# A comparison of gap between filled and empty levels and defect formation energy among point defects in crystals that contain yttrium

This section collects the gap between filled and empty levels and defect formation energy of 17 point defects in crystals that contain yttrium. Every value was obtained from PBE calculations carried out in GPAW 26.7.0.

```json
[
  {"crystal": "LaYO3", "crystal structure": "P3m1", "defect": "O vacancy (12-fold site), cell of 29 atoms", "gap between filled and empty levels (eV)": 0.919, "defect formation energy (eV)": 6.12},
  {"crystal": "YScAlN3", "crystal structure": "C2/m", "defect": "O interstitial, cell of 37 atoms", "gap between filled and empty levels (eV)": 0.672, "defect formation energy (eV)": -0.01},
  {"crystal": "YTaO4", "crystal structure": "P2_1", "defect": "Y vacancy, cell of 23 atoms", "gap between filled and empty levels (eV)": 0.583, "defect formation energy (eV)": 12.28},
  {"crystal": "LaYNb2O8", "crystal structure": "C2", "defect": "Nb interstitial, cell of 25 atoms", "gap between filled and empty levels (eV)": 0.184, "defect formation energy (eV)": 2.80},
  {"crystal": "La2LuY3O9", "crystal structure": "Cm", "defect": "Y vacancy (site 2 of 3), cell of 29 atoms", "gap between filled and empty levels (eV)": 0.097, "defect formation energy (eV)": 12.33},
  {"crystal": "LuYO3", "crystal structure": "R32", "defect": "Y vacancy, cell of 29 atoms", "gap between filled and empty levels (eV)": 0.021, "defect formation energy (eV)": 12.75},
  {"crystal": "Y2Te2S", "crystal structure": "–", "defect": "Y vacancy, sheet, cell of 34 atoms", "gap between filled and empty levels (eV)": 0.000, "defect formation energy (eV)": 4.62},
  {"crystal": "Y2SeO2", "crystal structure": "P-3m1", "defect": "Y vacancy, cell of 29 atoms", "gap between filled and empty levels (eV)": 0.000, "defect formation energy (eV)": 10.03},
  {"crystal": "YScN2", "crystal structure": "C2/m", "defect": "Y interstitial, cell of 33 atoms", "gap between filled and empty levels (eV)": 0.000, "defect formation energy (eV)": 6.02},
  {"crystal": "Li6LaYBi4", "crystal structure": "P2/m", "defect": "Li interstitial, cell of 25 atoms", "gap between filled and empty levels (eV)": 0.000, "defect formation energy (eV)": 0.65},
  {"crystal": "La3YO6", "crystal structure": "P3m1", "defect": "La vacancy (site 1 of 3), cell of 29 atoms", "gap between filled and empty levels (eV)": 0.000, "defect formation energy (eV)": 12.21},
  {"crystal": "YN", "crystal structure": "rock salt", "defect": "Cu interstitial, cell of 33 atoms", "gap between filled and empty levels (eV)": 0.000, "defect formation energy (eV)": 4.45},
  {"crystal": "YSc3AlN5", "crystal structure": "R3m", "defect": "N vacancy (site 3 of 5), cell of 29 atoms", "gap between filled and empty levels (eV)": 0.000, "defect formation energy (eV)": 2.59},
  {"crystal": "YNbO4", "crystal structure": "P2_1", "defect": "Y interstitial, cell of 25 atoms", "gap between filled and empty levels (eV)": 0.000, "defect formation energy (eV)": 2.35},
  {"crystal": "YAlIn2N4", "crystal structure": "P3m1", "defect": "N vacancy (next to 1 Al), +1.5% biaxial strain in the (0001) plane, cell of 31 atoms", "gap between filled and empty levels (eV)": 0.000, "defect formation energy (eV)": 3.38},
  {"crystal": "Y2Se3", "crystal structure": "–", "defect": "Y vacancy, sheet, cell of 34 atoms", "gap between filled and empty levels (eV)": 0.000, "defect formation energy (eV)": 7.59},
  {"crystal": "LiYS2", "crystal structure": "R-3m", "defect": "S vacancy, cell of 27 atoms", "gap between filled and empty levels (eV)": 0.000, "defect formation energy (eV)": 4.54}
]
```

At 12.75 eV, the defect formation energy of the Y vacancy in LuYO3 is highest among these crystals, and at −0.01 eV, that of the O interstitial in YScAlN3 is lowest. No clear relation between the defect formation energy and the gap between filled and empty levels is apparent in this table. Taking the 8 crystals that contain oxygen as one group, their mean defect formation energy comes to 8.86 eV, against 3.76 eV for all other crystals in the table.

Here the defects carry no charge, and each energy refers to exchange of atoms with the pure elements.